# Crystals of space group P-4m2 that contain tellurium compared by band gaps

I ran LDA calculations in FLEUR MaX-R8.1 for 9 crystals of space group P-4m2 that contain tellurium, and the table collects the resulting band gaps. Before these calculations, I had relaxed the crystal structures with PBEsol. I include the mean atomic mass for reference. It depends only on the formula.

```
crystal    mean atomic mass (u)  band gap (eV)
Be2TeS                     44.4            1.5
MgZnTe2                    86.2            1.4
Cd2TeS                     96.1            0.3
NaLiHgTe2                  97.1            0.2
ZnCdTe2                   108.2            0.7
HgZnTe2                   130.3            0.0
Hg2TeS                    140.2            0.0
HgCdTe2                   142.1            0.0
Hg2TeSe                   151.9            0.0
```

The band gap and the mean atomic mass largely move against each other: the larger the one, the lower the other, as a rule. The tendency does not hold for ZnCdTe2 compared with Cd2TeS. Although the band gap of ZnCdTe2 is larger (0.7 eV against 0.3 eV), its mean atomic mass, 108.2 u, is higher than the 96.1 u of Cd2TeS. The 5 crystals that contain mercury have a mean band gap of 0.0 eV, the others one of 1.0 eV.